# Table: maximum gap near the Fermi level and maximum atomic spin moment for point defects in crystals that contain selenium

For 6 point defects in crystals that contain selenium we calculated the maximum gap near the Fermi level and maximum atomic spin moment with PBE in GPAW, and the results are in the table below.

| crystal | crystal structure | defect | max. gap near the Fermi level (eV) | max. spin moment of an atom (μB) |
|---|---|---|---|---|
| Sc2MnSe4 | spinel | Mn vacancy, cell of 27 atoms | 0.55 | 4.0 |
| Al2SeS | – | P-doped, sheet, cell of 36 atoms | 1.21 | 0.2 |
| GeSe2 | Fdd2 | 8.33% Sb | 0.68 | 0.1 |
| NaBiTeSe | R3m | Bi-on-Te antisite, cell of 28 atoms | 0.88 | 0.1 |
| MoSeS | – | 8.33% P, sheet | 1.20 | 0.1 |
| Ge4Te3Se | – | 8.33% Sb, sheet | 0.70 | 0.1 |

In terms of maximum gap near the Fermi level, the Mn vacancy in Sc2MnSe4 sits at the low end with 0.55 eV and P-doped Al2SeS at the high end with 1.21 eV. For these crystals, knowing the maximum atomic spin moment tells you little about the maximum gap near the Fermi level.